# Crystals of space group P4/mmm compared by elastic constant C13, Young's modulus and minimum optical phonon frequency

We calculated the elastic constant C13, Young's modulus and minimum optical phonon frequency of 10 crystals of space group P4/mmm with PET-MAD-S 1.6, running the calculations in UPET. The table gathers the results.

| crystal | C13 (GPa) | Young's modulus (GPa) | min. optical phonon at Γ (cm⁻¹) |
|---|---|---|---|
| Sn2SbI | 12 | 27 | -93.6 |
| NaCuBr2 | 23 | 37 | -82.6 |
| W3MoSe12 | 29 | 65 | -69.5 |
| Zn4Sb2S | 35 | 65 | -122.1 |
| Sc2AlGaP4 | 43 | 134 | -55.8 |
| Zr3HfN4 | 74 | 328 | 101.3 |
| ZrHfN2 | 76 | 324 | 147.4 |
| Y2Sc5GaN8 | 97 | 326 | -157.3 |
| Pt5SnPb | 131 | 114 | 58.6 |
| NbAl2Ir | 138 | 151 | 84.5 |

For elastic constant C13, the table runs from 12 GPa for Sn2SbI up to 138 GPa for NbAl2Ir. As a rough rule, crystals with a higher Young's modulus also tend to have a higher elastic constant C13. Zr3HfN4 and Pt5SnPb run against this tendency. Zr3HfN4 has the higher Young's modulus of the two (328 GPa and 114 GPa), while its elastic constant C13 is lower (74 GPa and 131 GPa). In the table of phonon frequencies, a negative value stands for an imaginary frequency. An imaginary frequency means that the structure is not stable in this form.